## Computed Young's modulus, bulk modulus and formation energy for crystals of space group Cm

The table below lists the Young's modulus, bulk modulus and formation energy of 16 crystals of space group Cm, calculated with SevenNet-l3i5+D3(BJ) in SevenNet.

| crystal | Young's modulus (GPa) | bulk modulus (GPa) | formation energy (eV/atom) |
|---|---|---|---|
| In6Te5S | 28.7 | 25 | -0.32 |
| GaIn3Se3S | 31.5 | 30 | -0.52 |
| Al2GaIn3Sb6 | 38.3 | 44 | -0.05 |
| Bi2Sb2TeSe3S2 | 39.0 | 31 | -0.35 |
| Sn2Se3S | 40.5 | 30 | -0.41 |
| Bi2Sb2Se3S3 | 40.6 | 32 | -0.37 |
| Bi2Sb2Te5S | 41.0 | 36 | -0.23 |
| Ta3Nb3Br16 | 41.0 | 30 | -1.09 |
| Mg4TeSe3 | 42.6 | 44 | -1.11 |
| HfSn2Se4S2 | 43.9 | 32 | -0.75 |
| Mg5Zn3TeSeS6 | 46.5 | 59 | -1.13 |
| AlInS3 | 68.5 | 62 | -0.89 |
| Y2HfTiO7 | 91.0 | 112 | -3.44 |
| HfTi2Pb3O9 | 122.4 | 104 | -2.45 |
| ZnSiO3 | 128.3 | 121 | -2.02 |
| AlGa4InN6 | 222.2 | 173 | -0.64 |

Of all entries, AlGa4InN6 shows the highest Young's modulus and In6Te5S the lowest, with values of 222.2 GPa and 28.7 GPa. A crystal with a higher bulk modulus usually also has a higher Young's modulus, with some exceptions. The trend does not hold for Al2GaIn3Sb6 and Ta3Nb3Br16. Although the bulk modulus of Al2GaIn3Sb6 is higher, at 44 GPa compared with 30 GPa, its Young's modulus is lower: 38.3 GPa against 41.0 GPa. The mean Young's modulus is 113.9 GPa among the 3 crystals that contain oxygen and 55.7 GPa among the others. Calculations of this kind do not show whether all of these crystals can be made, and some of them exist only on paper.